# Table of formation energy, density and mean nearest-neighbour distance for crystals that contain aluminium

Using UPET 0.3.1 with PET-OMat-S, I obtained formation energy, density and mean nearest-neighbour distance for 9 crystals that contain aluminium. These are listed in the table.

| crystal | structure | formation energy (eV/atom) | density (g/cm³) | mean nearest-neighbour distance (Å) |
|---|---|---|---|---|
| Al2In2Sb3As | Pmm2 | −0.16 | 4.79 | 2.6853 |
| Mn4Al4CoNi3Si4 | P-43m | −0.42 | 6.21 | 2.4306 |
| Sc3AlN4 | P4/mmm | −1.71 | 4.15 | 2.1326 |
| YScAlN3 | Amm2 | −1.41 | 4.62 | 2.1391 |
| Ce3Al | P6_3/mmc | −0.15 | 7.17 | 3.0907 |
| AlNi2 | I4/mmm | −0.44 | 6.92 | 2.4495 |
| AlRh | P3m1 | −0.39 | 7.46 | 2.5387 |
| Al3AgSn | Cm | 0.08 | 5.31 | 2.8392 |
| MnAlIn | Fmmm | −0.01 | 5.91 | 2.6103 |

The largest value of formation energy in this set, 0.08 eV/atom, is that of Al3AgSn. The smallest, −1.71 eV/atom, is that of Sc3AlN4. In most cases I see a larger mean nearest-neighbour distance go along with a higher formation energy. This does not hold for Mn4Al4CoNi3Si4 and AlNi2. Although Mn4Al4CoNi3Si4 has the higher formation energy (−0.42 eV/atom against −0.44 eV/atom), its mean nearest-neighbour distance of 2.4306 Å is smaller than that of AlNi2, 2.4495 Å.